Listed below are 14 crystals that contain calcium with their mean nearest-neighbour distance, formation energy and band gap. The values were calculated in CP2K at the PBE+D3 level.

```
crystal     structure  mean nearest-neighbour distance (Å)  formation energy (eV/atom)  band gap (eV)
CaMg3O4         Pm-3m                               2.2217                     -2.6618          3.235
Ca2PbO4          Pbam                               2.2464                     -2.1781          1.552
CaF2         fluorite                               2.3852                     -3.9596          7.165
CaSi6            Cmcm                               2.4644                     -0.0805          0.000
CaCu2PbSe4        I-4                               2.5141                     -0.5514          0.000
CaMgCl4          C2/m                               2.5879                     -2.2009          4.639
CaCd2S3          Cmmm                               2.6074                     -0.8817          0.000
CaSiGe            R3m                               2.6753                     -0.4492          0.000
CaCdCl4          C2/m                               2.6912                     -1.8662          3.638
CaAl2In2         Imm2                               2.8371                     -0.1806          0.000
CaSe        rock salt                               2.9661                     -2.0924          2.215
Ca4Te3Se        P-4m2                               2.9693                     -1.5037          2.346
Ca2AgGe        P4/mmm                               3.1507                     -0.5370          0.000
Ca2CdGe          Fmmm                               3.1624                     -0.5031          0.000
```

In most cases, a larger band gap went with a lower formation energy. CaCdCl4 and Ca2PbO4 went against this. With a band gap of 3.638 eV, CaCdCl4 exceeded Ca2PbO4, at 1.552 eV, yet the formation energy of CaCdCl4 was -1.8662 eV/atom and thus higher than the -2.1781 eV/atom of Ca2PbO4. The highest formation energy in the table, -0.0805 eV/atom, was found for CaSi6. The lowest, -3.9596 eV/atom, was found for CaF2. The 3 crystals that contain germanium had a mean formation energy of -0.4964 eV/atom, the others one of -1.6506 eV/atom.